## Elastic constant C33, maximum zone-centre phonon frequency without LO shift, elastic constant C13 and c-axis product of resistivity and mean free path of crystals that contain tantalum

The table below lists elastic constant C33, maximum zone-centre phonon frequency without LO shift, elastic constant C13 and c-axis product of resistivity and mean free path for 13 crystals that contain tantalum, calculated with r2SCAN in the unnamed code.

| crystal | structure | C33 (GPa) | max. phonon at Γ, no LO shift (cm⁻¹) | C13 (GPa) | c-axis product of resistivity and mean free path (×10⁻¹⁶ Ω m²) |
|---|---|---|---|---|---|
| Ta2NbN3 | P-6 | 677.19 | 682 | 155 | 39.034 |
| Ta3MoC2 | P3m1 | 515.06 | 658 | 157 | 16.240 |
| TaNbC | P-3m1 | 487.87 | 630 | 135 | 22.602 |
| TaMoN | R3m | 453.53 | 622 | 237 | 9.873 |
| TaVN | P3m1 | 450.87 | 573 | 185 | 8.969 |
| TaWN | P3m1 | 404.98 | 526 | 302 | 5.636 |
| TaAl2Rh | P4/mmm | 240.99 | 366 | 140 | 14.927 |
| TiTaAlRu | P4mm | 152.07 | 293 | 136 | 21.153 |
| Ta3AlRu2 | P4/mmm | 274.15 | 291 | 130 | 52.824 |
| TiTa3Ru2 | P4/mmm | 281.01 | 284 | 176 | 29.026 |
| TiTaW2 | P4/mmm | 311.97 | 268 | 190 | 4.626 |
| Ta3GaRu2 | P4/mmm | 279.85 | 220 | 134 | 36.193 |
| TaNbRu2 | P4/mmm | 350.23 | 209 | 182 | 8.307 |

The largest c-axis product of resistivity and mean free path in the table is that of Ta3AlRu2, at 52.824 ×10⁻¹⁶ Ω m², and the smallest is that of TiTaW2, at 4.626 ×10⁻¹⁶ Ω m². As a tendency, the crystals whose elastic constant C13 is higher show a smaller c-axis product of resistivity and mean free path. An exception is found in Ta2NbN3 and TaNbC: the elastic constant C13 of Ta2NbN3 is higher (155 GPa against 135 GPa), but its c-axis product of resistivity and mean free path of 39.034 ×10⁻¹⁶ Ω m² is larger than the 22.602 ×10⁻¹⁶ Ω m² of TaNbC.